The band gap, formation energy and mean nearest-neighbour distance of crystals that contain silicon as calculated

Here we gather the calculated band gap, formation energy and mean nearest-neighbour distance of 18 crystals that contain silicon. Every value was obtained with PBE+D3(BJ) using VASP.

<table>
<tr><th>crystal</th><th>structure</th><th>band gap (eV)</th><th>formation energy (eV/atom)</th><th>mean nearest-neighbour distance (Å)</th></tr>
<tr><td>WSi2</td><td>I4/mmm</td><td>0.0</td><td>−0.4724</td><td>2.59</td></tr>
<tr><td>Mg2ZnSi3N6</td><td>Cm</td><td>1.3</td><td>−0.8348</td><td>1.78</td></tr>
<tr><td>SiGeAs2Cl2</td><td>Pmm2</td><td>0.0</td><td>−0.0261</td><td>2.36</td></tr>
<tr><td>Al2HgSiO6</td><td>P-3m1</td><td>0.2</td><td>−2.0281</td><td>1.85</td></tr>
<tr><td>SiGeCO2</td><td>C222_1</td><td>2.1</td><td>−1.1650</td><td>1.74</td></tr>
<tr><td>SiGeSb2Cl2</td><td>Pmm2</td><td>0.0</td><td>0.0242</td><td>2.47</td></tr>
<tr><td>SiGeN2</td><td>R3m</td><td>1.7</td><td>−0.5478</td><td>1.82</td></tr>
<tr><td>HfSiS</td><td>P4/nmm</td><td>0.0</td><td>−1.3164</td><td>2.57</td></tr>
<tr><td>SiPbC2</td><td>P6_3mc</td><td>0.3</td><td>0.8463</td><td>1.98</td></tr>
<tr><td>SiGeSb2</td><td>R3m</td><td>0.0</td><td>0.2874</td><td>2.61</td></tr>
<tr><td>SiPbO3</td><td>Cmcm</td><td>0.7</td><td>−1.8865</td><td>1.96</td></tr>
<tr><td>Ga2CdSiO6</td><td>P-3m1</td><td>0.4</td><td>−1.6770</td><td>1.89</td></tr>
<tr><td>SiS2</td><td>P2_1/c</td><td>2.9</td><td>−0.7484</td><td>2.14</td></tr>
<tr><td>Si2GePb3Cl18</td><td>R32</td><td>2.2</td><td>−1.0942</td><td>2.34</td></tr>
<tr><td>SiPbSb2</td><td>R3m</td><td>0.0</td><td>0.2985</td><td>2.68</td></tr>
<tr><td>SiSnTe</td><td>P4/nmm</td><td>0.0</td><td>0.1150</td><td>2.89</td></tr>
<tr><td>Si5Ge4C3</td><td>P3m1</td><td>0.0</td><td>0.7264</td><td>2.09</td></tr>
<tr><td>Hf2SiGeTe8</td><td>Cm</td><td>0.2</td><td>−0.4463</td><td>2.72</td></tr>
</table>

On the whole, the band gap and the mean nearest-neighbour distance move in opposite directions: where the band gap is larger, the mean nearest-neighbour distance is mostly smaller, with some exceptions. A counterexample is provided by Si2GePb3Cl18, whose band gap of 2.2 eV is larger than the 0.2 eV of Al2HgSiO6, while its mean nearest-neighbour distance (2.34 Å) is nevertheless larger than the 1.85 Å of Al2HgSiO6.

It should be kept in mind that such calculations say nothing about whether every one of these crystals can be made. Some of them are known only on paper.